For 13 crystals with the spinel structure that contain oxygen we collect here the band gaps, obtained from calculations with PBE in FLEUR MaX-R8.1. These calculations start from structures previously relaxed with PBEsol. The mean atomic mass is not a result of the calculations. It follows directly from the chemical formula.

```
crystal,mean atomic mass (u),band gap (eV)
MgAl2O4,20.32,5.3
Mg2TiO4,22.92,4.5
ZnAl2O4,26.19,4.1
MgGa2O4,32.54,3.4
TiCo2O4,32.82,0.0
FeCo2O4,33.96,0.0
Li2WO4,37.39,4.7
ZnGa2O4,38.40,2.6
MgIn2O4,45.42,2.1
CuRh2O4,47.62,0.0
HfZn2O4,53.32,2.7
PdRh2O4,53.75,0.0
NaW2O4,64.95,0.0
```

In the series MgAl2O4 5.3 eV, MgGa2O4 3.4 eV, MgIn2O4 2.1 eV, only one element changes, moving down a group of the periodic table, and the band gap falls at every step. There is a general tendency for the band gap to be smaller where the mean atomic mass is higher. A counterexample is provided by HfZn2O4 and TiCo2O4. With a mean atomic mass of 53.32 u, HfZn2O4 lies above TiCo2O4 at 32.82 u, but its band gap, at 2.7 eV, is larger than the 0.0 eV found for TiCo2O4. For Li2WO4 and MgGa2O4, the mean atomic mass values are 37.39 u and 32.54 u, respectively, so Li2WO4 has the higher mean atomic mass. Its band gap of 4.7 eV is nevertheless larger than the 3.4 eV of MgGa2O4, which again goes against the tendency. A useful split is between the 4 crystals that contain magnesium and the others. The mean band gap is 3.8 eV for the former and 1.6 eV for the latter.